Runs with PBE+D3(BJ) in the unnamed code give the Young's modulus and minimum optical phonon frequency of 10 crystals that contain tin shown below.

| crystal | structure | Young's modulus (GPa) | min. optical phonon at Γ (cm⁻¹) |
|---|---|---|---|
| PtSnS4 | P2/m | 73.8 | 100.7 |
| PtSnSe2S2 | P2/m | 67.9 | 93.2 |
| ZnSn3O4 | Pmm2 | 47.8 | 60.7 |
| SnPbO3 | Cmcm | 120.2 | 47.0 |
| ZnSn2O3 | P2_1/m | 46.0 | 40.9 |
| ZrTi2SnTe8 | P2/m | 48.2 | 37.7 |
| ZrSnS4 | P-3m1 | 61.5 | 30.3 |
| Nb2SnS6 | P-3m1 | 77.5 | 29.6 |
| Sn3SeS5 | P3m1 | 55.4 | 24.1 |
| ZrNb2SnS8 | P3m1 | 74.3 | 23.8 |

The table shows no consistent connection between Young's modulus and minimum optical phonon frequency. The mean minimum optical phonon frequency is 30.6 cm⁻¹ for the 3 crystals that contain zirconium and 56.6 cm⁻¹ for all others. The crystals PtSnS4 and ZrNb2SnS8 have nearly the same Young's modulus, 73.8 GPa and 74.3 GPa, but clearly different minimum optical phonon frequencies, 100.7 cm⁻¹ and 23.8 cm⁻¹. The minimum optical phonon frequency is highest for PtSnS4, at 100.7 cm⁻¹, and lowest for ZrNb2SnS8, at 23.8 cm⁻¹.